The table below lists the formation energy and maximum zone-centre phonon frequency without LO shift of 9 crystals that contain boron, all calculated with PET-OMat-S in UPET 0.3.1.

```
crystal            formation energy (eV/atom)  max. phonon at Γ, no LO shift (cm⁻¹)
Au4BN2Cl (P4/mmm)                      0.4643                               1412.04
CeB3C3 (R3m)                          -0.1410                               1259.49
Sc5B2N7 (R3m)                         -1.0198                               1088.41
BN (zinc blende)                      -1.2731                               1009.05
B2PN (P-4m2)                          -0.3158                                904.58
KBS2 (R3m)                            -0.2285                                900.97
CoPdB2 (Pmn2_1)                       -0.1534                                683.62
TiTa2VB4 (P2/m)                       -0.5312                                659.99
In5B2As3P4 (R3m)                       0.1523                                601.55
```

If you sort the crystals by formation energy, the maximum zone-centre phonon frequency without LO shift jumps around without any clear trend. Au4BN2Cl has the highest maximum zone-centre phonon frequency without LO shift in the table, at 1412.04 cm⁻¹. The lowest maximum zone-centre phonon frequency without LO shift belongs to In5B2As3P4, at 601.55 cm⁻¹.

These calculations say nothing about whether every one of these crystals can be synthesised, and some exist only on paper.